The table below lists the work function and surface energy of 9 films that contain tantalum, calculated with PBE in GPAW.

```
crystal         crystal structure    film  work function (eV)  surface energy (J/m²)
TaAsP(100)                   C2/m  12.0 Å               4.674                  1.543
TaNbAsP(010)                   Pc   4.8 Å               4.645                  1.654
TiTaRu2(110)               P4/mmm   6.6 Å               4.558                  2.305
ZrTa2C3(10-10)              P-3m1   5.6 Å               4.498                  3.622
TaNbAl6(010)                 C2/m   9.6 Å               4.355                  1.978
TaW(100)                     Cmmm   8.1 Å               3.969                  3.374
HfTaSi(010)                  Amm2   5.3 Å               3.895                  2.111
TaNb2C3(010)                 Immm   6.7 Å               3.525                  1.492
TaNb2CN2(001)                Immm   9.5 Å               3.377                  1.671
```

In this table, the work function shows no clear dependence on the surface energy.